Table of distance to the site's neighbours and change in volume per atom for niobium-doped crystals that contain sulfur

Listed are 7 niobium-doped crystals that contain sulfur. For each, distance to the site's neighbours and change in volume per atom were calculated with SevenNet-l3i5+D3(BJ), using SevenNet 0.13.0.

| crystal | crystal structure | defect | mean distance to neighbours (Å) | change in volume (%) |
|---|---|---|---|---|
| Hf2Se3S | P3m1 | Nb-doped, cell of 24 atoms | 2.5775 | −2.108 |
| HfSnSeS3 | P3m1 | Nb-doped, cell of 24 atoms | 2.5665 | −1.774 |
| WMoSe2S2 | P3m1 | Nb-doped, cell of 24 atoms | 2.5083 | 0.627 |
| TiS2 | I4_1/amd | Nb-doped, cell of 24 atoms | 2.4568 | −0.192 |
| PtSnS4 | P2/m | Nb-doped, cell of 24 atoms | 2.4732 | −1.430 |
| ZnS | P6_3mc | Nb-doped, cell of 32 atoms | 2.4098 | 1.420 |
| WMo3S8 | Imm2 | Nb-doped, cell of 24 atoms | 2.4427 | 0.546 |

Among the crystals listed, change in volume per atom is largest for Nb-doped ZnS and smallest for Nb-doped Hf2Se3S, with 1.420 % and −2.108 % respectively. The data show a general tendency for change in volume per atom to fall as distance to the site's neighbours rises.

The tendency does not hold for Nb-doped WMoSe2S2 compared with Nb-doped TiS2. Although Nb-doped WMoSe2S2 has the larger distance to the site's neighbours (2.5083 Å, against 2.4568 Å for Nb-doped TiS2), its change in volume per atom of 0.627 % is larger than the −0.192 % of Nb-doped TiS2. For the 3 entries that contain selenium, the mean change in volume per atom is −1.085 %. It is 0.086 % for all other entries.